**Volume per atom, effective electron mass, density and minimum direct gap computed for crystals that contain tin**

Listed below are the volume per atom, effective electron mass, density and minimum direct gap of 7 crystals that contain tin, as calculated using BEEF-vdW and the VASP 6.6.1 code.

| crystal | volume per atom (Å³) | electron mass (mₑ) | density (g/cm³) | minimum direct gap (eV) |
|---|---|---|---|---|
| MgCdSn2P4 (I-4) | 26.12 | 0.087 | 4.0 | 0.82 |
| ZnSnO3 (R3c) | 11.87 | 0.173 | 6.5 | 1.13 |
| HfGe2SnO8 (I-4) | 10.77 | 0.273 | 7.3 | 2.14 |
| ScTaSn2O6 (Fm-3m) | 13.75 | 0.275 | 6.8 | 2.03 |
| MgSnPbS3 (P3m1) | 23.82 | 0.322 | 5.2 | 0.78 |
| AlAgSnTe4 (I-4) | 35.45 | 0.410 | 5.1 | 0.78 |
| MgSn3C4N8 (R-3m) | 15.40 | 0.624 | 3.6 | 2.13 |

- The volume per atom tends to be smaller where the density is higher, although the trend is not strict.
- An exception is AlAgSnTe4: its density (5.1 g/cm³) is higher than that of MgSn3C4N8 (3.6 g/cm³), yet its volume per atom (35.45 Å³) is larger than that of MgSn3C4N8 (15.40 Å³).
- That AlAgSnTe4 is denser than MgSn3C4N8 while occupying more volume per atom is explained by the average atomic mass, which is 109 u for AlAgSnTe4 against 34 u for MgSn3C4N8. Because density is the mean atomic mass over the volume per atom, the heavier atoms fully account for the result.
- Those 3 crystals that contain oxygen show a mean density of 6.9 g/cm³, whereas the others show 4.5 g/cm³.
- Comparable values of the density (5.2 g/cm³ for MgSnPbS3, 5.1 g/cm³ for AlAgSnTe4) are accompanied by distinctly different values of the volume per atom (23.82 Å³ and 35.45 Å³).
- The highest density in the table is that of HfGe2SnO8, at 7.3 g/cm³, whereas MgSn3C4N8, at 3.6 g/cm³, has the lowest.